## Mean nearest-neighbour distance and surface energy for films with (110) faces that contain antimony

Below are the mean nearest-neighbour distance and surface energy of 10 films with (110) faces that contain antimony, each obtained from a PET-OMAD-S calculation in UPET.

```
crystal         crystal structure    film  mean nearest-neighbour distance (Å)  surface energy (J/m²)
Na3Sb(110)                  Fm-3m  10.7 Å                                3.108                   0.37
Ba2AgSb(110)              Heusler   8.7 Å                                3.472                   0.43
In2SbAs(110)                I-42d   8.9 Å                                2.678                   0.46
CdAgSb(110)          half-Heusler   6.9 Å                                2.776                   0.61
LaSb2(110)                   Cmce   9.0 Å                                3.006                   0.70
MgPtSb(110)          half-Heusler  11.2 Å                                2.650                   0.96
TaMo2SbN2(110)               P4mm   4.4 Å                                2.033                   1.09
NbSb2(110)                   C2/m  10.0 Å                                2.822                   1.14
ScPdSb(110)          half-Heusler   4.4 Å                                2.576                   1.27
BSb(110)              zinc blende   7.4 Å                                2.214                   1.29
```

Of all entries, BSb(110) shows the highest surface energy (1.29 J/m²) and Na3Sb(110) the lowest surface energy (0.37 J/m²). Where the mean nearest-neighbour distance is larger, the surface energy is usually lower. LaSb2(110) has a larger mean nearest-neighbour distance than In2SbAs(110) (3.006 Å against 2.678 Å). Its surface energy is nevertheless higher: 0.70 J/m² against 0.46 J/m².